In the following table I have gathered the Young's modulus and bulk modulus of 14 crystals of three elements, which were obtained from PET-OMat-S calculations carried out in UPET 0.3.1.

```
crystal           structure  Young's modulus (GPa)  bulk modulus (GPa)
Ta5MoC6                C2/m                    460              315.82
HfNb2C3                Immm                    418              268.10
Ni4ReMo                C2/m                    283              242.87
VNiPt                  Imm2                    249              222.09
NdNiO3     cubic perovskite                    235              163.36
Mn2CoNi5               Pmmm                    223              168.97
CrW2O9                 Cmmm                    209              121.51
NiRuSi2                P4mm                    206              195.12
Fe3Pd3Pt2             P-4m2                    163              142.06
Mn2NiSn                Ama2                    155               66.54
Zr4ZnPt                C2/m                    109              111.16
ZnNiSb2               P-3m1                     76               72.04
Ag2PdSn                P3m1                     42               76.96
TlGeI3               P2_1/m                      7                8.37
```

At 315.82 GPa, the bulk modulus of Ta5MoC6 is the highest in the table, whereas TlGeI3 has the lowest bulk modulus, with 8.37 GPa. There is a tendency in the table for a higher bulk modulus to go together with a higher Young's modulus, even if not every crystal fits it. When NiRuSi2 and NdNiO3 are compared, the tendency is reversed: NiRuSi2 has the higher bulk modulus, 195.12 GPa against 163.36 GPa, yet its Young's modulus is lower, 206 GPa against 235 GPa. The crystals Ag2PdSn and Mn2NiSn break the pattern as well, since Ag2PdSn combines the higher bulk modulus of the two (76.96 GPa vs. 66.54 GPa) with a lower Young's modulus (42 GPa vs. 155 GPa).